### Defect formation energy and density of states near the Fermi level for a set of point defects in crystals that contain titanium: calculated values

The following table contains 8 point defects in crystals that contain titanium. For each, the defect formation energy and density of states near the Fermi level were computed with LDA in GPAW.

| crystal | crystal structure | defect | defect formation energy (eV) | DOS within 0.4 eV of the Fermi level (states/eV per atom) |
|---|---|---|---|---|
| TiNbAlC | P-3m1 | H interstitial, cell of 33 atoms | -0.275 | 0.318 |
| TiAlMoC | P-6m2 | Ti vacancy, cell of 31 atoms | 4.609 | 0.516 |
| TiGe2 | Fddd | Ti vacancy, cell of 35 atoms | 3.378 | 0.438 |
| HfTi2WSi8 | Pm | Hf-on-Ti antisite (site 2 of 2), cell of 24 atoms | 0.246 | 0.389 |
| Ti3NbAl2C2 | P3m1 | Al vacancy (next to 6 Al, 3 Nb and 3 Ti), cell of 31 atoms | 3.385 | 0.490 |
| Y2Ti2SiGe | P4mm | Si vacancy, cell of 23 atoms | 3.479 | 1.104 |
| TiCoNi2Si2 | Pmc2_1 | Co vacancy, cell of 23 atoms | 1.640 | 0.752 |
| ZrHf2TiSi8 | Pm | Zr-on-Hf antisite (site 2 of 2), cell of 24 atoms | -0.267 | 0.252 |

At the two ends of the range in defect formation energy are the H interstitial in TiNbAlC, with -0.275 eV, and the Ti vacancy in TiAlMoC, with 4.609 eV. As a rule, the crystals whose density of states near the Fermi level is higher are also those whose defect formation energy is higher. The tendency is not without exceptions. The tendency does not hold for the Co vacancy in TiCoNi2Si2 and the Al vacancy in Ti3NbAl2C2: with 0.752 states/eV per atom the density of states near the Fermi level of the Co vacancy in TiCoNi2Si2 is higher than the 0.490 states/eV per atom of the Al vacancy in Ti3NbAl2C2, while the defect formation energy of the Co vacancy in TiCoNi2Si2, 1.640 eV, is lower than that of the Al vacancy in Ti3NbAl2C2, 3.385 eV. Defect energies are stated for neutral defects, with atoms exchanged with the pure elements.